Below are the density of states near the Fermi level and maximum atomic spin moment of 6 crystals of three elements. None of these numbers comes from experiment. They were all calculated in SIESTA at the PBEsol level. The structures used here were not relaxed with the same method. They had been relaxed with r2SCAN first.

| crystal | structure | DOS within 0.2 eV of the Fermi level (states/eV per atom) | max. spin moment of an atom (μB) |
|---|---|---|---|
| Sr2VO4 | I4/mmm | 0.315 | 0.8 |
| TiVO4 | I-4m2 | 0.515 | 0.9 |
| Zr3V2N5 | Immm | 0.557 | 1.5 |
| CdCo4O5 | I-4m2 | 1.071 | 2.6 |
| NbVO4 | I-4m2 | 0.568 | 1.7 |
| NaNiO2 | C2/m | 0.234 | 0.7 |

The density of states near the Fermi level and the maximum atomic spin moment put these crystals in one and the same order. This holds for every crystal in the table.